Crystals of space group P-6m2 that contain tin compared by lattice parameter c and mean nearest-neighbour distance

We calculated the lattice parameter c and mean nearest-neighbour distance of 6 crystals of space group P-6m2 that contain tin with GFN1-xTB, running the calculations in tblite 0.8.0. The table gathers the results.

| crystal | c (Å) | mean nearest-neighbour distance (Å) |
|---|---|---|
| Ge2Sn | 20.829 | 2.5202 |
| Si5Sn | 20.153 | 2.4344 |
| SnC11 | 19.269 | 1.6308 |
| SiSn3 | 13.965 | 2.6384 |
| Si2GeSn | 13.669 | 2.4742 |
| Ge3Sn | 13.646 | 2.4993 |

Knowing the mean nearest-neighbour distance of a crystal in this table tells you little about its lattice parameter c. For lattice parameter c, the table runs from 13.646 Å for Ge3Sn up to 20.829 Å for Ge2Sn.